### Calculated Poisson's ratio, elastic constant C13, Debye temperature and longitudinal speed of sound for crystals of space group R3m

Below are the Poisson's ratio, elastic constant C13, Debye temperature and longitudinal speed of sound for 8 crystals of space group R3m, calculated with SevenNet-0 as implemented in SevenNet 0.13.0.

| crystal | Poisson's ratio | C13 (GPa) | elastic Debye temperature (K) | longitudinal speed of sound (km/s) |
|---|---|---|---|---|
| CsRbCl2O6 | 0.33 | 10.2 | 155.16 | 2.5 |
| In5SbAs2P2 | 0.33 | 29.6 | 189.39 | 3.5 |
| Al3InSb2P2 | 0.33 | 33.6 | 256.81 | 4.6 |
| Ga5SbAs2P2 | 0.31 | 37.5 | 263.81 | 4.4 |
| Al5SbAs2P2 | 0.31 | 43.9 | 357.58 | 5.8 |
| YAgSO | 0.39 | 54.0 | 228.66 | 4.1 |
| LiMg2Cd3O8 | 0.36 | 59.9 | 322.47 | 4.9 |
| ZrHf2N2 | 0.36 | 125.3 | 303.66 | 4.7 |

Looking at the Debye temperature, the extremes are Al5SbAs2P2 at 357.58 K and CsRbCl2O6 at 155.16 K. There is a general tendency for the Debye temperature to be higher where the longitudinal speed of sound is higher, with some exceptions. The trend breaks for Al3InSb2P2 relative to Ga5SbAs2P2, where a higher longitudinal speed of sound (4.6 km/s rather than 4.4 km/s) comes with a Debye temperature that is lower, namely 256.81 K rather than 263.81 K. Along Al5SbAs2P2 357.58 K, Ga5SbAs2P2 263.81 K, In5SbAs2P2 189.39 K, where a single element is replaced by the next one down its group, the Debye temperature drops steadily.